Point defects in crystals that contain selenium: substitution energy and distance to the site's neighbours

The values of substitution energy and distance to the site's neighbours in the table come from r2SCAN calculations in VASP on 8 point defects in crystals that contain selenium.

| crystal | crystal structure | defect | substitution energy (eV) | mean distance to neighbours (Å) |
|---|---|---|---|---|
| Zn4TeSe3 | P-43m | P-doped, cell of 32 atoms | 1.265 | 2.296 |
| Mg6TeSe3S2 | P3m1 | Cl-doped, cell of 48 atoms | 1.549 | 2.655 |
| Rh3Pb2Se2 | R-3m | Al-doped, cell of 28 atoms | -0.353 | 2.731 |
| SnSeS | I4_1md | Bi-doped, cell of 24 atoms | 1.074 | 2.806 |
| Li2Se | antifluorite | I-doped, cell of 48 atoms | 2.654 | 2.901 |
| NaCrSe2 | R-3m | Cd-doped, cell of 28 atoms | 1.913 | 2.904 |
| PbSe | rock salt | As-doped, cell of 32 atoms | 1.793 | 3.011 |
| Sb4Te5Se | P-1 | Bi-doped, cell of 30 atoms | -0.353 | 3.093 |

Across the table, the substitution energy gives no clear guide to the distance to the site's neighbours.

The energies given are for neutral defects and for exchange of atoms with the pure elements.